## Calculated entropy at 298 K and density of crystals of space group I4mm

For 12 crystals of space group I4mm, the entropy at 298 K and density were calculated with PET-OMAD-S, using UPET, and are summarised in the table.

```
crystal     entropy at 298 K (J/(K·mol of atoms))  density (g/cm³)
KNa3Mg4Sb4                                   39.1            3.411
K4Mg4Sb3P                                    38.1            3.037
K4Li4Te3S                                    36.8            3.044
K4Li4Se3S                                    33.4            2.716
K4Li4TeS3                                    32.4            2.441
K4Li4SeS3                                    30.8            2.292
LaIrSi3                                      30.3            7.806
Sr4H4Br3Cl                                   29.4            4.282
CaIrSi3                                      28.0            6.148
HfTaNbC3                                     20.6           11.911
TiTaNbC3                                     17.8            9.298
Ti2NbCN2                                     16.2            6.361
```

Crystals with a higher entropy at 298 K tend to have a lower density, though not without exceptions. The tendency does not hold for KNa3Mg4Sb4 compared with K4Li4SeS3. With entropy at 298 K values of 39.1 J/(K·mol of atoms) and 30.8 J/(K·mol of atoms), their densities are 3.411 g/cm³ and 2.292 g/cm³, so the density of KNa3Mg4Sb4 is higher.